**Density of states near the Fermi level and net spin moment per atom of crystals of space group Amm2**

This table holds 10 crystals of space group Amm2. Each row gives the density of states near the Fermi level and net spin moment per atom, calculated with r2SCAN in the unnamed code. PBE provides the relaxed structures. The calculations here start from them.

| crystal | DOS within 0.2 eV of the Fermi level (states/eV per atom) | net moment per atom (μB) |
|---|---|---|
| Mg2ZnCuO4 | 0.4 | 0.1 |
| Zr2VCoH6 | 0.3 | 0.2 |
| Fe3CoNiPt | 0.9 | 1.9 |
| TiAl2CoPt2 | 0.5 | 0.2 |
| FeCo9 | 0.9 | 1.9 |
| Mn5FeSn2 | 0.8 | 2.2 |
| Fe4CoNi | 0.7 | 2.3 |
| Zr3RuW2Si3 | 0.5 | 0.0 |
| GdScSi2 | 0.5 | 1.9 |
| VFeB2 | 0.5 | 0.5 |

Crystals with a larger net spin moment per atom mostly have a higher density of states near the Fermi level as well. An exception is Zr2VCoH6 against Zr3RuW2Si3: Zr2VCoH6 has the larger net spin moment per atom of the two (0.2 μB against 0.0 μB), yet its density of states near the Fermi level of 0.3 states/eV per atom is lower than that of Zr3RuW2Si3 (0.5 states/eV per atom).